Table of volume per atom and density for crystals of space group Pmm2

The table below covers 14 crystals of space group Pmm2. Its columns give the volume per atom and density. None of these values was measured. They come from MACE-MPA-0 calculations in MACE.

\begin{tabular}{lrr}
\hline
crystal & volume per atom (Å³) & density (g/cm³) \\
\hline
CaZnCu4O6 & 11.64 & 5.415 \\
AlIn3P4 & 25.03 & 4.107 \\
K2CaTiO4 & 14.57 & 3.279 \\
Ta2NbAlCN3 & 10.61 & 10.485 \\
Ni3Au3Sn2 & 16.44 & 12.684 \\
BaCaZr2O6 & 15.14 & 5.000 \\
Ta3Zn & 17.26 & 14.628 \\
PtRhMo2 & 14.98 & 13.574 \\
Si5Pb3 & 27.50 & 5.751 \\
Cu3Ir & 12.73 & 12.481 \\
Mg2ZnCdO4 & 10.85 & 5.556 \\
Sr2CdGeO5 & 15.95 & 5.092 \\
Sc2ZrAs2SeS & 21.99 & 4.769 \\
ZrHfTi2N4 & 10.72 & 8.158 \\
\hline
\end{tabular}

The volume per atom spans a range from 10.61 Å³ for Ta2NbAlCN3 to 27.50 Å³ for Si5Pb3. Sort the crystals by the volume per atom, and the density shows no clear pattern. The density of a crystal follows from two numbers, the mean atomic mass and the volume per atom. Take their ratio, using u and Å³, and multiply by 1.6605. The result is in g/cm³. The volume per atom of BaCaZr2O6 is 15.14 Å³, that of PtRhMo2 is 14.98 Å³. These are close. Yet the density is 5.000 g/cm³ for BaCaZr2O6 and 13.574 g/cm³ for PtRhMo2.

Calculations like these do not tell us whether all of these crystals can be made. Some exist only on paper.